Mean nearest-neighbour distance, layer spacing and band gap of sheets that contain cadmium

The table below holds calculated values of mean nearest-neighbour distance, layer spacing and band gap for 9 sheets that contain cadmium. All of them come from PBE+D3(BJ) runs in Quantum ESPRESSO.

| crystal | form | mean nearest-neighbour distance (Å) | layer spacing (Å) | band gap (eV) |
|---|---|---|---|---|
| CdI2 | parallel, I over a deeper I | 3.004 | 6.8498 | 2.3 |
| CaCdCl4 | 2 layers | 2.678 | 5.8267 | 4.0 |
| CdF2 | turned 180°, F over Cd | 2.281 | 3.8491 | 3.2 |
| Cd2AsBr | parallel, Cd over Br | 2.643 | 7.1377 | 0.0 |
| CdCl2 | parallel, Cl over Cl | 2.654 | 6.5381 | 3.8 |
| CdBr2 | 2 layers | 2.796 | 6.3387 | 3.1 |
| Cd2PCl | 3 layers | 2.547 | 6.8787 | 0.0 |
| CdHgBr4 | 2 layers | 2.810 | 6.3256 | 2.0 |
| ZnCd2Cl6 | 2 layers | 2.551 | 5.8872 | 3.9 |

A larger band gap tends to go with a smaller layer spacing. CdCl2 breaks the pattern relative to CdHgBr4. Its band gap is larger (3.8 eV against 2.0 eV), and still its layer spacing is larger (6.5381 Å against 6.3256 Å). The tendency fails again for ZnCd2Cl6 against CdF2. With 3.9 eV, ZnCd2Cl6 has a larger band gap than CdF2 with 3.2 eV, while its layer spacing, 5.8872 Å, is larger than the 3.8491 Å of CdF2. The layer spacing peaks at 7.1377 Å for Cd2AsBr and bottoms out at 3.8491 Å for CdF2.